### Calculated formation energy and volume per atom of crystals that contain arsenic

For 9 crystals that contain arsenic, the table gives the formation energy and volume per atom as we calculate them with PBE, using the unnamed code.

| crystal | structure | formation energy (eV/atom) | volume per atom (Å³) |
|---|---|---|---|
| Ba2VAsO6 | P4/mmm | -2.23 | 13.285 |
| GaIn3Sb2As2 | Fmm2 | -0.17 | 31.324 |
| ScAsO4 | I-4 | -2.17 | 23.131 |
| Sn5SbAs6 | Cm | 0.02 | 26.270 |
| Ag3AuAs4O12 | C2 | -0.78 | 17.574 |
| Mg3Cd3As4 | P-43m | -0.22 | 25.235 |
| GaFeSbAsO6 | R3 | -1.29 | 13.479 |
| In4SbAsP2 | Amm2 | -0.17 | 29.612 |
| Ga3InSb2As2 | P3m1 | -0.16 | 28.378 |

In most cases, a higher formation energy goes with a larger volume per atom. The tendency does not hold for Sn5SbAs6 and GaIn3Sb2As2. Although Sn5SbAs6 has the higher formation energy of the two, 0.02 eV/atom against -0.17 eV/atom, its volume per atom of 26.270 Å³ is smaller than the 31.324 Å³ of GaIn3Sb2As2.

Of all entries, GaIn3Sb2As2 shows the largest volume per atom (31.324 Å³) and Ba2VAsO6 the smallest volume per atom (13.285 Å³). For the remaining crystals the mean volume per atom is 28.164 Å³, while for the 4 that contain oxygen it is 16.867 Å³.